Comparing formation energy, lattice parameter a and density among crystals of space group Ccce

The table below lists the calculated formation energy, lattice parameter a and density of 6 crystals of space group Ccce, obtained with PET-OMAD-S in UPET 0.3.1.

```
crystal  formation energy (eV/atom)  a (Å)  density (g/cm³)
Al4Pt                        -0.365  5.456              5.8
PtSn4                        -0.332  6.427              9.5
IrSn4                        -0.242  6.319              9.8
Al4Cu                         0.003  5.506              3.4
ZnPb4                         0.079  6.790             10.6
CuSi4                         0.175  5.332              4.1
```

The lattice parameter a spans from 5.332 Å for CuSi4 up to 6.790 Å for ZnPb4. Looking down the table, the crystals with a larger lattice parameter a mostly show a higher density as well. PtSn4 does not fit this tendency: its lattice parameter a is larger than that of IrSn4 (6.427 Å against 6.319 Å), yet its density is lower (9.5 g/cm³ against 9.8 g/cm³).